## Computed volumes per atom for a set of crystals that contain carbon

The table holds volumes per atom for 10 crystals that contain carbon. The values come from PBE calculations run in VASP 6.6.1. Mean atomic mass comes from the formula alone, not from the calculations.

| crystal | structure | mean atomic mass (u) | volume per atom (Å³) |
|---|---|---|---|
| B5C2 | P31m | 11.2 | 8.48 |
| ZrB4C | Amm2 | 24.4 | 8.80 |
| CoC | zinc blende | 35.5 | 9.70 |
| Zn3C4 | Pm-3m | 34.9 | 10.12 |
| Ti4RuC | P-6m2 | 50.8 | 14.78 |
| Sn3C5 | P6/mmm | 52.0 | 14.81 |
| Zr4Al2C | I4/mmm | 61.6 | 20.46 |
| CeC | zinc blende | 76.1 | 20.71 |
| ZnSb2C | I-42d | 80.2 | 22.04 |
| PrBiC | P4/mmm | 120.6 | 28.42 |

Of all entries, PrBiC has the largest volume per atom, at 28.42 Å³, and B5C2 the smallest, at 8.48 Å³. As a rule, a larger volume per atom goes with a higher mean atomic mass, though not in every case. Compare Zn3C4 with CoC: volume per atom 10.12 Å³ against 9.70 Å³, mean atomic mass 34.9 u against 35.5 u. The volume per atom of Zn3C4 is larger, yet its mean atomic mass is lower.